Change in volume per atom and substitution energy of bismuth-doped crystals that contain sulfur

I calculated the change in volume per atom and substitution energy of 9 bismuth-doped crystals that contain sulfur with PET-OMat-S+D3(BJ), using UPET, and collect the results in the table below.

| crystal | crystal structure | defect | change in volume (%) | substitution energy (eV) |
|---|---|---|---|---|
| Sn4SeS7 | Pm | Bi-doped, cell of 24 atoms | 1.138 | 1.2 |
| Mo4Se3S5 | P3m1 | Bi-doped, cell of 36 atoms | 2.883 | 5.2 |
| ZrSn2Se5S | P3m1 | Bi-doped, cell of 36 atoms | 0.765 | 0.9 |
| HfSnS4 | P-3m1 | Bi-doped, cell of 24 atoms | 1.874 | 1.4 |
| Zn2SeS | R3m | Bi-doped, cell of 32 atoms | 3.196 | 3.6 |
| WMoS4 | P-3m1 | Bi-doped, cell of 48 atoms | 2.193 | 6.3 |
| WSnSeS3 | P3m1 | Bi-doped, −1% biaxial strain in the (0001) plane, cell of 24 atoms | 0.750 | 1.7 |
| MoSnS4 | P-6m2 | Bi-doped, cell of 24 atoms | 0.903 | 1.2 |
| Hf3TiSe3S5 | P3m1 | Bi-doped, cell of 48 atoms | 2.513 | 3.4 |

The substitution energy ranges from 0.9 eV for Bi-doped ZrSn2Se5S to 6.3 eV for Bi-doped WMoS4. I observe a general tendency for the substitution energy to be higher in crystals whose change in volume per atom is larger, with some exceptions. The trend breaks down for Bi-doped Sn4SeS7 relative to Bi-doped WSnSeS3. Its change in volume per atom is larger, at 1.138 % against 0.750 %, but its substitution energy is lower, at 1.2 eV against 1.7 eV. The comparison of Bi-doped Zn2SeS with Bi-doped WMoS4 runs against the tendency too: the change in volume per atom is larger for Bi-doped Zn2SeS (3.196 %) than for Bi-doped WMoS4 (2.193 %), but the substitution energy of Bi-doped Zn2SeS (3.6 eV) is lower than the 6.3 eV I calculate for Bi-doped WMoS4. The 5 crystals that contain tin have a mean substitution energy of 1.3 eV, compared with 4.6 eV for the remaining ones.